This table holds outward shift of the neighbours and maximum shift of a host atom of 17 germanium vacancies. Each value is a PBEsol result from GPAW 26.7.0.

\begin{tabular}{lrrrr}
\hline
crystal & crystal structure & defect & mean outward shift of neighbours (Å) & max. shift of a host atom (Å) \\
\hline
Si4Ge5Sn & Imm2 & Ge vacancy (next to 4 Si), cell of 29 atoms & -0.621 & 2.3 \\
Si3Ge2 & R3m & Ge vacancy (next to 1 Ge and 3 Si), cell of 29 atoms & -0.599 & 2.2 \\
Si3Ge7 & R3m & Ge vacancy (site 1 of 7), cell of 29 atoms & -0.598 & 2.2 \\
SiGe4Sn3 & P3m1 & Ge vacancy (site 2 of 4), cell of 31 atoms & -0.500 & 1.8 \\
Si4Ge7Sn & P3m1 & Ge vacancy (site 2 of 7), cell of 35 atoms & -0.450 & 0.5 \\
Si7Ge3 & R3m & Ge vacancy (site 3 of 3), cell of 29 atoms & -0.395 & 0.5 \\
SiGe3 & C2/m & Ge vacancy (site 2 of 3), cell of 31 atoms & -0.379 & 0.4 \\
SiGe & Pm & Ge vacancy (site 3 of 4), cell of 31 atoms & -0.349 & 0.5 \\
SiGe15 & Pm & Ge vacancy (site 1 of 15), cell of 31 atoms & -0.347 & 0.4 \\
Ge & P6\_3/mmc & Ge vacancy (site 1 of 2), cell of 31 atoms & -0.316 & 0.5 \\
Ge7Sn & P3m1 & Ge vacancy (site 6 of 7), cell of 31 atoms & -0.308 & 0.6 \\
SiGe6Sn & P3m1 & Ge vacancy (site 2 of 6), cell of 31 atoms & -0.274 & 0.4 \\
Si3Ge & Cmcm & Ge vacancy, +2.4\% biaxial strain in the (010) plane, cell of 31 atoms & -0.151 & 0.2 \\
Ge7Sn5 & C2 & Ge vacancy (site 1 of 4), cell of 23 atoms & -0.113 & 1.0 \\
GeC & – & Ge vacancy, sheet, cell of 31 atoms & -0.058 & 0.1 \\
Ta2W2Si5Ge3 & Pm & Ge vacancy (next to 2 Ge, 3 Si, 2 Ta and 3 W), cell of 23 atoms & -0.042 & 0.1 \\
Ge3N4 & I-43d & Ge vacancy, cell of 27 atoms & -0.006 & 0.1 \\
\hline
\end{tabular}

- Mostly, the maximum shift of a host atom is smaller in crystals whose outward shift of the neighbours is larger.
- The tendency does not always hold. For the Ge vacancy in Ge7Sn5, the outward shift of the neighbours is larger than for the Ge vacancy in SiGe3 (-0.113 Å against -0.379 Å), and still its maximum shift of a host atom is larger (1.0 Å against 0.4 Å).
- Mean outward shift of the neighbours: -0.392 Å for the 12 crystals that contain silicon, -0.160 Å for the others.